Listed are 8 crystals of three elements with their Debye temperature, isotopically pure lattice thermal conductivity at 300 K, volume per atom and electronic permittivity, as calculated with PBEsol in VASP 6.6.1.

\begin{tabular}{lrrrr}
\hline
crystal & elastic Debye temperature (K) & lattice thermal conductivity at 300 K, single isotopes (W/(m K)) & volume per atom (Å³) & electronic relative permittivity \\
\hline
Al3PN2 (Cmc2\_1) & 726.81 & 55.3 & 13.00 & 6.9 \\
ZrHf3O8 (P2/m) & 503.10 & 16.5 & 12.44 & 4.8 \\
MgZn2Se3 (I-4m2) & 258.21 & 12.6 & 23.64 & 6.4 \\
Si2As2O (Cmc2\_1) & 341.93 & 12.5 & 19.75 & 9.2 \\
CdTiO3 (R-3) & 441.24 & 5.8 & 11.78 & 5.8 \\
Na4SeS (Pmmn) & 307.38 & 2.9 & 24.25 & 3.8 \\
CaHgF4 (P4/nmm) & 287.83 & 2.2 & 13.81 & 3.0 \\
CsLiSe (P4/nmm) & 188.08 & 1.3 & 28.01 & 4.6 \\
\hline
\end{tabular}

In most cases the electronic permittivity is higher where the isotopically pure lattice thermal conductivity at 300 K is higher. ZrHf3O8 departs from this: its isotopically pure lattice thermal conductivity at 300 K is higher than that of Si2As2O (16.5 W/(m K) against 12.5 W/(m K)), yet its electronic permittivity is lower (4.8 against 9.2). The 3 crystals that contain oxygen have a mean electronic permittivity of 6.6, the others one of 4.9. The isotopically pure lattice thermal conductivity at 300 K of MgZn2Se3 (12.6 W/(m K)) is close to that of Si2As2O (12.5 W/(m K)), while the electronic permittivity is 6.4 and 9.2 respectively. CaHgF4 has the lowest electronic permittivity (3.0), and Si2As2O the highest (9.2).